**Elastic constant C33, bulk modulus and elastic constant C11 across crystals of space group P4/mmm**

We calculate the elastic constant C33, bulk modulus and elastic constant C11 of 16 crystals of space group P4/mmm with PET-OMat-S in UPET and collect the values in the table below.

| crystal | C33 (GPa) | bulk modulus (GPa) | C11 (GPa) |
|---|---|---|---|
| Sr2NbAlO6 | 272 | 163.3 | 321.6 |
| Sc2ZnPb | 73 | 65.7 | 76.6 |
| KGdIr2S6 | 180 | 96.9 | 134.4 |
| TiTaAl2 | 167 | 128.8 | 262.6 |
| Sr2MnOsO6 | 246 | 127.9 | 214.5 |
| Mn2GaCoN | 291 | 178.3 | 318.2 |
| AlNi6Au | 235 | 183.2 | 234.3 |
| Al6Ni3PtRu2 | 272 | 170.7 | 235.7 |
| Ga2IrRu | 333 | 205.9 | 338.5 |
| TiMoN2 | 504 | 280.0 | 408.4 |
| Fe5Co3Pd2 | 230 | 168.0 | 233.8 |
| Ta2Al5Rh | 199 | 141.3 | 207.2 |
| TiCrPb2O6 | 224 | 156.2 | 217.2 |
| Al6NiPtRh4 | 207 | 181.9 | 262.3 |
| TiNb4Ru5 | 289 | 221.7 | 316.6 |
| GaPb2SbO6 | 220 | 143.2 | 270.5 |

The table shows a tendency for the elastic constant C33 to increase with the bulk modulus. Al6NiPtRh4 breaks the pattern relative to Sr2MnOsO6. Its bulk modulus is higher (181.9 GPa against 127.9 GPa), and still its elastic constant C33 is lower (207 GPa against 246 GPa). The bulk modulus ranges from 65.7 GPa for Sc2ZnPb to 280.0 GPa for TiMoN2. Averaged over the 3 crystals that contain lead, the bulk modulus is 121.7 GPa. The remaining crystals average 172.9 GPa.